## Computed values for crystals that contain oxygen: elastic constant C33, density, elastic constant C12 and longitudinal speed of sound

The table below lists the elastic constant C33, density, elastic constant C12 and longitudinal speed of sound of 11 crystals that contain oxygen, all calculated with SevenNet-0 in SevenNet.

```
crystal      structure  C33 (GPa)  density (g/cm³)  C12 (GPa)  longitudinal speed of sound (km/s)
RbZn2BCl2O3        R32       15.9              2.8         33                               3.685
Mg2Zn3O5           R3m      210.7              4.4         94                               6.361
CaZr4O8           R-3m       65.6              4.4         61                               4.787
Sc2AlInO6           R3      240.9              4.8        148                               7.526
ZrFeO3             R3c      169.7              5.3        119                               6.098
ScInCdO4           R3m      202.8              5.6        129                               5.665
ZnCd2O3          P-6m2      151.3              6.3        110                               4.794
ScFeBiSbO6          R3       78.2              6.4         59                               3.814
KLaHf2O6        P4/mmm      340.8              7.5         79                               6.184
GaInBi2O6        P-6m2      189.6              7.8        121                               4.919
HfO2          I4_1/amd      215.3              8.2         93                               5.397
```

- The longitudinal speed of sound tends to follow the elastic constant C33. Crystals whose elastic constant C33 is higher mostly show a higher longitudinal speed of sound, though not in every case.
- Exceptions exist, and HfO2 and ZrFeO3 provide one. Although HfO2 has the higher elastic constant C33 of the two, 215.3 GPa against 169.7 GPa, its longitudinal speed of sound of 5.397 km/s is lower than that of ZrFeO3, 6.098 km/s.
- The longitudinal speed of sound spans a range from 3.685 km/s for RbZn2BCl2O3 up to 7.526 km/s for Sc2AlInO6.